# Calculated maximum atomic spin moment, change in volume per atom and density of states near the Fermi level for point defects in crystals that contain palladium

This table gives calculated maximum atomic spin moment, change in volume per atom and density of states near the Fermi level for 6 point defects in crystals that contain palladium. All values come from PBEsol calculations that we run in VASP.

| crystal | crystal structure | defect | max. spin moment of an atom (μB) | change in volume (%) | DOS within 0.4 eV of the Fermi level (states/eV per atom) |
|---|---|---|---|---|---|
| FeNiPdPt | Pmmm | 25% Al | 2.989 | -0.95 | 0.961 |
| NiPd | R-3m | 6.25% In | 0.785 | 1.05 | 1.422 |
| Fe6CoNi2Pd | P4mm | 8.33% Ga | 2.720 | 0.13 | 0.908 |
| Co2Pd | I4/mmm | 11.1% Cu | 1.719 | -1.05 | 1.008 |
| Ni2Pd | Immm | 10% Pt | 0.761 | 2.84 | 1.486 |
| Fe2PdPt | Cmmm | 25% Au | 2.868 | 1.09 | 0.757 |

The maximum atomic spin moment ranges from 0.761 μB for Ni2Pd with 10% Pt up to 2.989 μB for FeNiPdPt with 25% Al. Most crystals follow one pattern here: the higher the density of states near the Fermi level, the smaller the maximum atomic spin moment. FeNiPdPt with 25% Al does not follow this trend. Its density of states near the Fermi level is higher than that of Fe6CoNi2Pd with 8.33% Ga (0.961 states/eV per atom against 0.908 states/eV per atom), but its maximum atomic spin moment is larger (2.989 μB against 2.720 μB).